**Results for crystals with the half-Heusler structure: Grüneisen parameter, entropy at 298 K, lattice parameter a and transverse speed of sound**

For 19 crystals with the half-Heusler structure I calculated the Grüneisen parameter, entropy at 298 K, lattice parameter a and transverse speed of sound with PET-OMAD-S, using UPET, and the following table sets out the results.

| crystal | Grüneisen parameter at 300 K | entropy at 298 K (J/(K·mol of atoms)) | a (Å) | transverse speed of sound (km/s) |
|---|---|---|---|---|
| TiNiSi | 1.37 | 21.8 | 5.52 | 4.256 |
| TiNiSn | 1.49 | 29.2 | 5.87 | 3.044 |
| LiZnAs | 1.36 | 30.1 | 5.88 | 2.935 |
| LiCdP | 1.63 | 29.8 | 6.04 | 2.834 |
| YNiSb | 1.60 | 34.5 | 6.27 | 2.828 |
| MgNiSb | 1.71 | 31.5 | 6.01 | 2.755 |
| LiAlSn | 1.15 | 30.6 | 6.38 | 2.691 |
| HfNiSn | 1.46 | 34.0 | 6.04 | 2.558 |
| ScNiBi | 1.58 | 34.0 | 6.16 | 2.550 |
| LiCdAs | 1.52 | 35.1 | 6.23 | 2.292 |
| ScAgSn | 1.66 | 36.6 | 6.42 | 2.247 |
| HfPtSi | 1.75 | 31.9 | 6.04 | 2.220 |
| LuPdSb | 2.09 | 40.6 | 6.45 | 2.016 |
| MgCuBi | 2.02 | 38.9 | 6.33 | 1.967 |
| HfPdPb | 1.97 | 40.4 | 6.37 | 1.886 |
| InNiSb | 2.01 | 39.5 | 6.20 | 1.862 |
| LuAuSn | 2.11 | 44.0 | 6.57 | 1.824 |
| YAuPb | 1.92 | 44.8 | 6.74 | 1.768 |
| AlGaAu | 1.79 | 36.3 | 6.03 | 1.484 |

At one end of the range in lattice parameter a stands YAuPb with 6.74 Å, at the other TiNiSi with 5.52 Å. As a rough rule, the larger the lattice parameter a, the higher the entropy at 298 K, with some exceptions.

I would point to LiAlSn and AlGaAu as a case that goes against this. Although LiAlSn has the larger lattice parameter a (6.38 Å, compared with 6.03 Å), its entropy at 298 K (30.6 J/(K·mol of atoms)) is lower than that of AlGaAu (36.3 J/(K·mol of atoms)). Among the 3 crystals that contain gold, the lattice parameter a averages 6.45 Å. Among the others it averages 6.14 Å.